# Table of volume per atom and bulk modulus for crystals that contain aluminium

The table below lists the volume per atom and bulk modulus of 14 crystals that contain aluminium, which I calculated with PW91 in VASP 6.6.1. The mean atomic mass follows from the formula alone and is not a result of the calculations.

| crystal | structure | volume per atom (Å³) | mean atomic mass (u) | bulk modulus (GPa) |
|---|---|---|---|---|
| AlB2N3 | I-4m2 | 7.4 | 15.10 | 291.92 |
| AlN | P6_3/mmc | 9.9 | 20.49 | 205.83 |
| AlN | NiAs type | 8.6 | 20.49 | 241.80 |
| AlN | wurtzite | 10.6 | 20.49 | 195.30 |
| AlN | rock salt | 8.4 | 20.49 | 252.94 |
| AlFe | CsCl type | 11.9 | 41.41 | 177.85 |
| AlNi | CsCl type | 12.1 | 42.84 | 159.92 |
| AlB2As3 | I-4m2 | 16.9 | 45.56 | 101.42 |
| AlAs | wurtzite | 23.5 | 50.95 | 67.73 |
| AlRu | CsCl type | 13.6 | 64.03 | 204.62 |
| AlGa2As3 | I-4m2 | 23.7 | 65.20 | 63.64 |
| AlGaSbAs | P3m1 | 27.0 | 73.35 | 52.58 |
| AlGa2Sb3 | I-4m2 | 30.1 | 88.62 | 46.24 |
| Nb6AlIr | Pm-3 | 17.5 | 97.08 | 192.31 |

- In general, the bulk modulus is lower where the volume per atom is larger, though not in every case.
- For AlRu and AlFe, the trend is reversed: AlRu has the larger volume per atom of the two (13.6 Å³ and 11.9 Å³), but the bulk modulus of AlRu (204.62 GPa) is higher than that of AlFe (177.85 GPa).
- Averaged over the 3 crystals that contain gallium, the bulk modulus is 54.15 GPa. For the remaining crystals, the mean is 190.15 GPa.